## Maximum atomic spin moment and lattice parameter c across crystals of space group P31m

For 6 crystals of space group P31m, the maximum atomic spin moment and lattice parameter c given here were computed with r2SCAN, using VASP 6.6.1.

```
crystal,max. spin moment of an atom (μB),c (Å)
Cd5NiO6,1.74,5.558
Ta2NbCr3N6,2.23,5.555
Cd5CuO6,0.68,5.376
TaNb2Cr3N6,2.24,5.548
MgCd3Cu2O6,0.63,5.494
MgCd3Co2O6,2.63,5.632
```

At 2.63 μB, the maximum atomic spin moment of MgCd3Co2O6 is the largest listed, whereas that of MgCd3Cu2O6, at 0.63 μB, is the smallest. On the whole, the maximum atomic spin moment follows the lattice parameter c. Where the lattice parameter c is larger, the maximum atomic spin moment is usually larger too. Compare Cd5NiO6 with TaNb2Cr3N6. The former has the larger lattice parameter c, 5.558 Å against 5.548 Å, but its maximum atomic spin moment is smaller, 1.74 μB against 2.24 μB.